**Calculated volume per atom, elastic constant C44 and bulk modulus of crystals of two elements**

For 11 crystals of two elements, we report the volume per atom, elastic constant C44 and bulk modulus as obtained from calculations with AM05, run in SIESTA.

| crystal | structure | volume per atom (Å³) | C44 (GPa) | bulk modulus (GPa) |
|---|---|---|---|---|
| AlN | wurtzite | 10.5 | 111 | 199.18 |
| InN | zinc blende | 15.9 | 76 | 123.39 |
| NbAs | I4_1md | 17.3 | 92 | 177.22 |
| NaAg2 | P6/mmm | 19.1 | 2 | 57.12 |
| PtSb | NiAs type | 20.9 | 30 | 134.75 |
| InP | wurtzite | 25.9 | 27 | 63.76 |
| InP | zinc blende | 25.9 | 43 | 64.03 |
| InAs | zinc blende | 28.9 | 35 | 53.25 |
| NaPb3 | Cu3Au type | 29.3 | 15 | 32.57 |
| AgBr | zinc blende | 30.3 | 7 | 32.27 |
| InSb | zinc blende | 35.4 | 28 | 41.73 |

In general, the elastic constant C44 follows the bulk modulus: where the bulk modulus is higher, the elastic constant C44 is usually higher too. Set against NaPb3, NaAg2 breaks the pattern: with 57.12 GPa its bulk modulus is higher than the 32.57 GPa of NaPb3, but with 2 GPa its elastic constant C44 is lower than the 15 GPa of NaPb3. In the series InN 76 GPa, InP (zinc blende) 43 GPa, InAs 35 GPa, InSb 28 GPa, where only one element changes as it moves down its group, the elastic constant C44 falls at every step. Among the crystals listed, the highest elastic constant C44 belongs to AlN (111 GPa) and the lowest elastic constant C44 to NaAg2 (2 GPa).